### Formation energy, lattice parameter c, mean nearest-neighbour distance and density for a set of crystals of space group C222 that contain selenium

Here are 9 crystals of space group C222 that contain selenium with their formation energy, lattice parameter c, mean nearest-neighbour distance and density. None of these numbers were measured. They come from PBEsol calculations run in GPAW.

| crystal | formation energy (eV/atom) | c (Å) | mean nearest-neighbour distance (Å) | density (g/cm³) |
|---|---|---|---|---|
| Ge2BiSb3Se8 | -0.18 | 8.01 | 2.7806 | 6.224 |
| InGe2Sb3Se8 | -0.20 | 7.96 | 2.7726 | 5.968 |
| ScGe2Sb3Se8 | -0.41 | 7.92 | 2.7353 | 5.692 |
| GaGe2Sb3Se8 | -0.19 | 7.89 | 2.7147 | 5.928 |
| Zn3Te2Se | -0.47 | 5.91 | 2.5182 | 5.676 |
| Mn2TeSe | -0.10 | 5.93 | 2.5126 | 5.125 |
| Zn5TeSeS3 | -0.68 | 5.56 | 2.3795 | 4.893 |
| Fe2TeSe | 0.15 | 5.35 | 2.3719 | 6.092 |
| Sn2Se6C | 0.30 | 7.21 | 2.2454 | 4.065 |

Sort the crystals by mean nearest-neighbour distance, and the lattice parameter c mostly climbs along with it. The tendency does not hold for Zn3Te2Se and Sn2Se6C. With 2.5182 Å against 2.2454 Å, Zn3Te2Se has the larger mean nearest-neighbour distance, but with 5.91 Å against 7.21 Å, its lattice parameter c is smaller. Ge2BiSb3Se8 has the largest lattice parameter c in the table, at 8.01 Å. Fe2TeSe has the smallest, at 5.35 Å.